This table brings together the mean nearest-neighbour distance, density of states near the Fermi level and formation energy of 8 crystals that contain carbon. The numbers come from calculations with PBE in VASP.

| crystal | structure | mean nearest-neighbour distance (Å) | DOS within 0.2 eV of the Fermi level (states/eV per atom) | formation energy (eV/atom) |
|---|---|---|---|---|
| Zr3Hf2C5 | R-3m | 2.34 | 0.15 | -0.959 |
| Hf3NbC4 | R-3m | 2.29 | 0.25 | -0.927 |
| TiTa2NbV2C4 | Pm | 2.13 | 0.27 | -0.604 |
| Ta4NbC5 | R-3m | 2.24 | 0.35 | -0.641 |
| Ti3CN2 | P-3m1 | 2.13 | 0.39 | -1.477 |
| MoSiC2 | R3m | 1.94 | 0.40 | 0.253 |
| Hf2W2C3 | R-3m | 2.20 | 0.48 | -0.258 |
| HfCrAlC | P6_3mc | 2.24 | 0.48 | -0.384 |

As a rule, though not without exceptions, a crystal with a higher formation energy in this table also has a higher density of states near the Fermi level. An exception to this trend shows up with Hf3NbC4 and Ti3CN2. Although Hf3NbC4 has the higher formation energy of the two (-0.927 eV/atom against -1.477 eV/atom), its density of states near the Fermi level is lower, at 0.25 states/eV per atom against 0.39 states/eV per atom.